A table of 21 crystals that contain silver is given below, with the volume per atom and density of each. These quantities were computed with PBEsol, and the unnamed code was used for the calculations.

```
crystal      structure  volume per atom (Å³)  density (g/cm³)
AgW2            I4/mmm                  15.9            16.56
La3AgIr8           R3m                  18.2            15.66
NiAgW2            Pmmm                  14.5            15.32
AgRu         CsCl type                  14.9            11.61
InAg2             Cmcm                  18.3            10.00
Ni2CuAg3Sn2         Pm                  15.4             9.99
NiCu2Ag         P2_1/m                  12.5             9.74
AgSn         NiAs type                  22.5             8.37
TiAg          I4_1/amd                  16.6             7.79
LiNb2AgTe6        C2/m                  24.6             7.20
ZnAg2O4         I4_1/a                  11.4             7.16
Y3Mg3AgAu2        Amm2                  22.0             7.07
ScAgGe           P-62m                  17.8             6.99
Al8NiAg7         Pm-3m                  15.5             6.88
TlAgSe2          I-42d                  28.4             6.87
AlAg             P2_13                  16.4             6.84
Al4Ni3Ag         Im-3m                  12.8             6.38
Ag2AsO3F          C2/c                  14.0             6.06
Al3Ag           P4/mmm                  16.3             4.82
AlAgS2              Pm                  19.1             4.33
RbAgB2F8          Amm2                  15.9             3.20
```

The volume per atom does not follow the density in any clear way for the crystals listed here. A density can be computed from two quantities, the mean atomic mass and the volume per atom, by dividing the first by the second. Masses in u and volumes in Å³ require a factor of 1.6605 to give g/cm³. When the mean volume per atom is taken separately, 14.1 Å³ is obtained for the 5 crystals that contain nickel and 18.3 Å³ for the others.